Below are 13 crystals of space group Cm with their estimated Vickers hardness, density and bulk modulus. All values were calculated with PET-OMat-S in UPET.

| crystal | estimated Vickers hardness (GPa) | density (g/cm³) | bulk modulus (GPa) |
|---|---|---|---|
| Si5Ge5SnC | 8 | 4.23 | 76.5 |
| Al6As5P | 6 | 3.40 | 69.9 |
| Al3Ga3P2N4 | 12 | 4.08 | 132.9 |
| Al2GaSbP2 | 6 | 3.61 | 66.1 |
| Si9C | 10 | 2.44 | 97.7 |
| Si8GeSn3 | 4 | 3.49 | 54.3 |
| Al2InB3As6 | 7 | 4.61 | 78.0 |
| AlIn5Sb6 | 3 | 5.20 | 40.7 |
| Ga2In2Sb3As | 4 | 5.34 | 42.9 |
| In4SbP3 | 4 | 4.86 | 49.9 |
| Al5InP6 | 7 | 2.78 | 78.0 |
| Al2AsP | 6 | 2.99 | 73.9 |
| Al4Ga4AsN7 | 13 | 4.69 | 148.0 |

The estimated Vickers hardness ranges from 3 GPa for AlIn5Sb6 up to 13 GPa for Al4Ga4AsN7. The table suggests that the estimated Vickers hardness tends to be higher in crystals whose bulk modulus is higher, at least as a rule. There are exceptions, such as Al2InB3As6 compared with Si5Ge5SnC. The bulk modulus is higher for Al2InB3As6, at 78.0 GPa rather than 76.5 GPa, and yet the estimated Vickers hardness is lower, at 7 GPa rather than 8 GPa.